The unnamed code was used with HSE06 to calculate density of states near the Fermi level, mean nearest-neighbour distance and formation energy. The calculations cover 8 crystals of space group P-3m1. The table below gives the results. The mean atomic mass is fixed by the composition. The calculations play no part in it.

| crystal | mean atomic mass (u) | DOS within 0.2 eV of the Fermi level (states/eV per atom) | mean nearest-neighbour distance (Å) | formation energy (eV/atom) |
|---|---|---|---|---|
| TiAl3Ni2 | 41.03 | 0.392 | 2.4958 | -0.54 |
| Ta4W5 | 182.56 | 0.589 | 2.7220 | -0.11 |
| Al3Ni2Ru | 49.90 | 0.353 | 2.4997 | -0.76 |
| Nb3C2 | 60.55 | 0.369 | 2.1585 | -0.65 |
| Al3Pt2 | 94.22 | 0.158 | 2.5151 | -1.16 |
| In3Rh2 | 110.06 | 0.533 | 2.7220 | -0.54 |
| Y3Mg2In | 71.69 | 0.639 | 3.2094 | -0.35 |
| AlCo2Si2 | 40.20 | 0.219 | 2.2598 | -0.36 |

Crystals with a higher formation energy mostly have a higher density of states near the Fermi level as well. AlCo2Si2 and Nb3C2 are an example of an exception. Although the formation energy of AlCo2Si2 is higher, at -0.36 eV/atom against -0.65 eV/atom, its density of states near the Fermi level is lower, at 0.219 states/eV per atom against 0.369 states/eV per atom.